# Films that contain tellurium: surface energy and mean nearest-neighbour distance

UPET calculations at the PET-OMAD-S level gave the surface energy and mean nearest-neighbour distance of 12 films that contain tellurium shown in the table.

| crystal | crystal structure | film | surface energy (J/m²) | mean nearest-neighbour distance (Å) |
|---|---|---|---|---|
| SnPb2Te2Se(10-10) | P-3m1 | 7.7 Å | 0.41 | 2.9414 |
| LiSbTe2(10-10) | P-3m1 | 11.1 Å | 0.31 | 2.8990 |
| NaBiTe2(11-20) | R3m | 7.9 Å | 0.16 | 2.8828 |
| ZrTe(001) | Pnma | 7.0 Å | 0.79 | 2.8682 |
| Pb3TeSeS(11-20) | P3m1 | 6.6 Å | 0.52 | 2.7824 |
| Sn2TeS(11-20) | R-3m | 4.3 Å | 0.22 | 2.7052 |
| Hg3Te2Se(100) | I-4m2 | 4.5 Å | 0.14 | 2.6677 |
| LiScTe4(001) | P2_1/c | 3.5 Å | 0.37 | 2.6523 |
| HgZnTe2(11-20) | R3m | 8.8 Å | 0.20 | 2.6448 |
| ZnCdTeSe(11-20) | R3m | 19.7 Å | 0.32 | 2.5187 |
| InCuTe2(010) | C2/m | 4.1 Å | 0.29 | 2.4964 |
| Al2TeC(11-20) | R3m | 5.4 Å | 0.74 | 2.0932 |

- Comparing the mean nearest-neighbour distance with the surface energy for these crystals gives no clear relation.
- LiSbTe2(10-10) and ZrTe(001) have nearly the same mean nearest-neighbour distance (2.8990 Å and 2.8682 Å) but clearly different surface energies (0.31 J/m² and 0.79 J/m²).
- The mean nearest-neighbour distance ranges from 2.0932 Å for Al2TeC(11-20) to 2.9414 Å for SnPb2Te2Se(10-10).